## Calculated maximum atomic spin moments of crystals of two elements

Using LDA in GPAW 26.7.0, I worked out the maximum atomic spin moments for 9 crystals of two elements, and these calculated values make up the table below. Prior to the calculations reported here, each structure was relaxed with rev-vdW-DF2. The mean atomic mass was not calculated but simply worked out from each formula.

| crystal | structure | max. spin moment of an atom (μB) | mean atomic mass (u) |
|---|---|---|---|
| MnCl2 | R-3m | 4.3 | 42 |
| MnCl2 | C2/m | 4.3 | 42 |
| FeCl2 | R-3m | 3.4 | 42 |
| NiCl2 | R-3m | 1.4 | 43 |
| CuCl2 | R-3m | 0.5 | 45 |
| MoCl3 | C2/m | 0.0 | 51 |
| FeSe | rock salt | 2.6 | 67 |
| FeSe | Cmme | 1.1 | 67 |
| VTe2 | P6_3/mmc | 0.8 | 102 |

- There is a general tendency for the maximum atomic spin moment to be smaller where the mean atomic mass is higher.
- FeSe (rock salt) and CuCl2 are a case where the tendency fails, since FeSe (rock salt) has the higher mean atomic mass (67 u compared with 45 u) but a maximum atomic spin moment that is larger (2.6 μB compared with 0.5 μB).
- Likewise, VTe2 has a higher mean atomic mass than MoCl3 (102 u and 51 u respectively), but the maximum atomic spin moment of VTe2 is larger, with 0.8 μB against 0.0 μB.